# Electron affinity, minimum direct gap and ionisation energy of films with (010) faces

For 9 films with (010) faces, the electron affinity, minimum direct gap and ionisation energy given below were obtained from r2SCAN+D3(BJ) calculations performed with the unnamed code. All structures used here were relaxed beforehand with PBEsol.

| crystal | crystal structure | film | electron affinity (eV) | minimum direct gap (eV) | ionisation energy (eV) |
|---|---|---|---|---|---|
| Sc3AlN4(010) | C2/m | 7.7 Å | 2.7 | 0.89 | 3.54 |
| RbTlTe(010) | Pnma | 10.2 Å | 2.3 | 1.62 | 3.90 |
| AlGaIn2As3P(010) | Cm | 10.3 Å | 4.2 | 1.48 | 5.34 |
| AlGa2In3As3P3(010) | Cm | 6.1 Å | 4.8 | 0.74 | 5.44 |
| GaInN2(010) | Cm | 5.0 Å | 4.6 | 0.93 | 5.52 |
| MgZnCdO3(010) | Cm | 8.3 Å | 4.1 | 1.82 | 5.83 |
| GeSn2N4(010) | P2_1/m | 8.3 Å | 5.5 | 0.40 | 5.89 |
| CdSbS2Br(010) | C2/m | 5.9 Å | 4.7 | 1.33 | 5.99 |
| CaZrS3(010) | Pnma | 3.7 Å | 3.9 | 2.58 | 6.45 |

Of all entries, CaZrS3(010) shows the largest minimum direct gap, 2.58 eV, and GeSn2N4(010) the smallest, 0.40 eV. For most of the crystals, a larger minimum direct gap goes together with a smaller electron affinity. An exception is AlGaIn2As3P(010): its minimum direct gap (1.48 eV) is larger than that of Sc3AlN4(010) (0.89 eV), yet its electron affinity (4.2 eV) is larger than that of Sc3AlN4(010) (2.7 eV). Another departure concerns CaZrS3(010), whose minimum direct gap of 2.58 eV exceeds the 1.62 eV of RbTlTe(010), while its electron affinity of 3.9 eV is larger than the 2.3 eV obtained for RbTlTe(010).